For 16 crystals that contain cobalt, the electron–phonon coupling constant and phonon-limited resistivity at 300 K were calculated with PBEsol, using the unnamed plane-wave code. The results are collected in the table that follows. Mean atomic masses follow from the chemical formulas and are therefore not computed quantities.

| crystal | structure | electron–phonon coupling λ | mean atomic mass (u) | resistivity from phonons at 300 K (μΩ cm) |
|---|---|---|---|---|
| CoTe | NiAs type | 0.4 | 93 | 18 |
| CoW2B2 | Immm | 0.3 | 90 | 17 |
| CoRu2 | P-62m | 0.6 | 87 | 25 |
| LaCo2Ge2 | I4/mmm | 0.2 | 80 | 20 |
| TiCo6W | P-6m2 | 0.2 | 73 | 13 |
| TiTaCo6 | P-6m2 | 0.3 | 73 | 19 |
| CoCu2Mo | P4mm | 0.4 | 70 | 21 |
| TiCo6Mo | P-6m2 | 0.2 | 62 | 13 |
| Al4CoNi2Ir | Pmmm | 0.2 | 60 | 11 |
| Al2CoRu | Heusler | 0.2 | 53 | 6 |
| ZrCo2Si2 | I4/mmm | 0.2 | 53 | 12 |
| Al3Co2Ru | P4/mmm | 0.1 | 50 | 7 |
| NbAl5Co4 | P4/mmm | 0.1 | 46 | 11 |
| TiCoSi | P-62m | 0.4 | 45 | 98 |
| CoMoSi4 | P4/mmm | 0.4 | 45 | 36 |
| CoSi2 | fluorite | 0.4 | 38 | 9 |

Among these crystals, TiCoSi has the highest phonon-limited resistivity at 300 K, at 98 μΩ cm, and Al2CoRu the lowest, at 6 μΩ cm. As a rule, though not without exceptions, the electron–phonon coupling constant rises with the phonon-limited resistivity at 300 K. One departure from the rule concerns LaCo2Ge2 and CoSi2. Although LaCo2Ge2 has the higher phonon-limited resistivity at 300 K (20 μΩ cm, compared with 9 μΩ cm), its electron–phonon coupling constant of 0.2 is smaller than the 0.4 of CoSi2. Those 4 crystals that contain silicon average 39 μΩ cm in phonon-limited resistivity at 300 K, while the remaining ones average 15 μΩ cm.